Here we turn to 11 crystals of space group P3m1 that contain nitrogen. Their lattice parameter a and minimum direct gap, as calculated with rev-vdW-DF2 in Quantum ESPRESSO 7.5, are listed in the table that follows.

| crystal | a (Å) | minimum direct gap (eV) |
|---|---|---|
| AlGaB2N4 | 2.8302 | 0.80 |
| BSbN2 | 2.8737 | 0.93 |
| AlB5P2N4 | 2.8764 | 0.96 |
| YAlB2N4 | 2.9044 | 0.92 |
| ScBN2 | 2.9362 | 2.35 |
| AlH2N | 3.1549 | 5.09 |
| GaH2N | 3.2109 | 3.23 |
| CuBiNF | 3.3919 | 0.77 |
| AuBiNF | 3.4285 | 0.83 |
| InH2N | 3.5631 | 1.73 |
| ZnPbNCl | 3.5865 | 1.73 |

The minimum direct gap does not appear to follow the lattice parameter a in any clear way across this table. The lattice parameter a is largest for ZnPbNCl, where it reaches 3.5865 Å, and smallest for AlGaB2N4, where it comes to 2.8302 Å. In the series AlH2N 3.1549 Å, GaH2N 3.2109 Å, InH2N 3.5631 Å, only one element changes, moving down a group of the periodic table, and the lattice parameter a rises at every step. Splitting the table into the 5 crystals that contain boron and those that do not, we find mean values of the lattice parameter a of 2.8842 Å and 3.3893 Å respectively.